### Survey of band gap and density across crystals of space group C2 that contain germanium

The table below gives the band gap and density of 6 crystals of space group C2 that contain germanium, calculated with PBE in GPAW.

| crystal | band gap (eV) | density (g/cm³) |
|---|---|---|
| Zn2GeP2I2 | 0.8 | 4.3 |
| K4Na4Si3GeAs8 | 0.8 | 3.0 |
| ZrHfSi2Ge2 | 0.0 | 7.6 |
| TiTaSi2Ge2 | 0.0 | 7.8 |
| Ta3NbGe2Se2 | 0.0 | 11.0 |
| TiNbSi2Ge2 | 0.0 | 6.2 |

In terms of density, Ta3NbGe2Se2 (11.0 g/cm³) and K4Na4Si3GeAs8 (3.0 g/cm³) mark the two ends of the range. Taken as a whole, the table suggests that a lower density usually accompanies a larger band gap.